Calculated with PBE in VASP, the maximum atomic spin moment, volume per atom and formation energy of 14 crystals that contain iron are summarized in the following table. The column of mean atomic masses follows from the composition alone and required no calculation. Calculations of this kind do not show whether all of these crystals can be made, and some of them exist only on paper.

\begin{tabular}{lrrrrr}
\hline
crystal & structure & mean atomic mass (u) & max. spin moment of an atom (μB) & volume per atom (Å³) & formation energy (eV/atom) \\
\hline
CaMgFe4O8 & R3m & 30 & 3.5 & 11.34 & -1.65 \\
Sc2FeCoO6 & R3 & 30 & 1.2 & 10.20 & -2.25 \\
Fe23B3C3 & R3m & 47 & 2.8 & 10.05 & -0.07 \\
AlFe3Co4 & Im-3m & 54 & 2.8 & 11.54 & -0.19 \\
HfFe4Si2 & P4\_2/mnm & 65 & 0.9 & 12.54 & -0.49 \\
Fe3Pd & C2/m & 68 & 2.4 & 12.48 & 0.18 \\
Y3Ga3Fe8Sn & P6\_3mc & 69 & 2.0 & 16.16 & -0.28 \\
Fe4CoNi2Pt & P4/mmm & 74 & 2.8 & 12.26 & 0.00 \\
ScTaFe4 & P-3m1 & 75 & 1.9 & 13.60 & -0.23 \\
Nb4FeSi & P4/mcc & 76 & 0.0 & 16.12 & -0.31 \\
Zr2In3Fe3Sn & P6\_3/mcm & 90 & 2.4 & 18.92 & 0.12 \\
FePdRh2 & P4mm & 92 & 2.9 & 13.95 & 0.01 \\
HfFeNi & Imma & 98 & 1.6 & 13.93 & -0.36 \\
Ba3FeSb3 & Cmce & 119 & 3.0 & 38.26 & -0.77 \\
\hline
\end{tabular}

With few exceptions, the volume per atom is larger where the mean atomic mass is higher. Exceptions do occur. HfFeNi has a higher mean atomic mass than Y3Ga3Fe8Sn (98 u against 69 u), yet its volume per atom is smaller (13.93 Å³ against 16.16 Å³). At 38.26 Å³, the volume per atom of Ba3FeSb3 is the largest in the table. That of Fe23B3C3, 10.05 Å³, is the smallest.